## Calculated distance to the site's neighbours, density of states near the Fermi level and change in volume per atom of point defects in crystals that contain arsenic

Listed here are 9 point defects in crystals that contain arsenic with their distance to the site's neighbours, density of states near the Fermi level and change in volume per atom, calculated at the PBEsol level using VASP 6.6.1.

| crystal | crystal structure | defect | mean distance to neighbours (Å) | DOS within 0.4 eV of the Fermi level (states/eV per atom) | change in volume (%) |
|---|---|---|---|---|---|
| BaPd2As2 | P4/mmm | 25% K | 3.456 | 0.6 | −1.386 |
| ZrPd7As2 | I4/mmm | W-doped, cell of 50 atoms | 2.755 | 0.5 | −0.453 |
| In3AsP2 | I4/mmm | Si-doped, cell of 30 atoms | 2.497 | 0.4 | −1.254 |
| Nb2AsC | P6_3/mmc | O-doped, cell of 32 atoms | 2.250 | 0.4 | 0.071 |
| GaAl3As4 | P-3m1 | Cd-doped, cell of 32 atoms | 2.745 | 0.3 | 1.369 |
| AlGaAsN | P3m1 | 25% S | 2.361 | 0.2 | −1.208 |
| Ga2AsN | P3m1 | 16.7% O | 2.094 | 0.1 | 1.497 |
| In3Sb2As | P3m1 | 8.33% Pb | 2.867 | 0.1 | 1.547 |
| B4AsPN2 | P1 | 25% C | 1.537 | 0.1 | 1.168 |

Crystals with a larger change in volume per atom mostly have a lower density of states near the Fermi level. O-doped Nb2AsC does not fit this tendency: its change in volume per atom is larger than that of AlGaAsN with 25% S (0.071 % against −1.208 %), yet its density of states near the Fermi level is higher (0.4 states/eV per atom against 0.2 states/eV per atom). The change in volume per atom ranges from −1.386 % for BaPd2As2 with 25% K to 1.547 % for In3Sb2As with 8.33% Pb.